The electron affinity and ionisation energy of films with (001) faces

The following table holds the electron affinity and ionisation energy of 15 films with (001) faces. Each value was obtained from an LDA calculation in VASP. The calculations start from structures relaxed with another method, PBE.

\begin{tabular}{lrrrr}
\hline
crystal & crystal structure & film & electron affinity (eV) & ionisation energy (eV) \\
\hline
SiGeO4(001) & P2\_1 & 21.4 Å & 5.936 & 8.346 \\
MgGeO3(001) & C2/m & 5.9 Å & 4.873 & 7.098 \\
PtSb2(001) & Pa-3 & 6.5 Å & 4.727 & 4.848 \\
SiGe2Sn(001) & C2/m & 21.3 Å, H-capped & 4.369 & 4.508 \\
HfTiO4(001) & P2\_1/c & 10.4 Å & 4.362 & 6.902 \\
Ge(001) & diamond & 10.1 Å, H-capped & 4.191 & 4.922 \\
Sn(001) & diamond & 5.0 Å, H-capped & 4.107 & 5.605 \\
HfNbO4(001) & P2\_1/c & 10.6 Å & 4.052 & 4.104 \\
ScTaO4(001) & P2/c & 7.7 Å & 3.965 & 6.836 \\
HfO2(001) & P2\_1/c & 13.2 Å & 3.789 & 7.425 \\
ZrSiO4(001) & I4\_1/a & 5.3 Å & 3.679 & 7.694 \\
ZrO2(001) & P2\_1/c & 5.3 Å & 3.591 & 7.390 \\
CsAlBr4(001) & Pnma & 10.3 Å & 3.098 & 7.153 \\
BaO2(001) & I4/mmm & 3.5 Å & 2.057 & 4.606 \\
La4Y2O9(001) & C2/m & 8.8 Å & 1.762 & 5.283 \\
\hline
\end{tabular}

Among these crystals, SiGeO4(001) reaches the highest ionisation energy. The crystal with the lowest ionisation energy is HfNbO4(001). The ionisation energy and the electron affinity show no clear relation in this table. With an ionisation energy of 7.098 eV, MgGeO3(001) is close to CsAlBr4(001) at 7.153 eV. Its electron affinity of 4.873 eV, however, lies well apart from the 3.098 eV of CsAlBr4(001).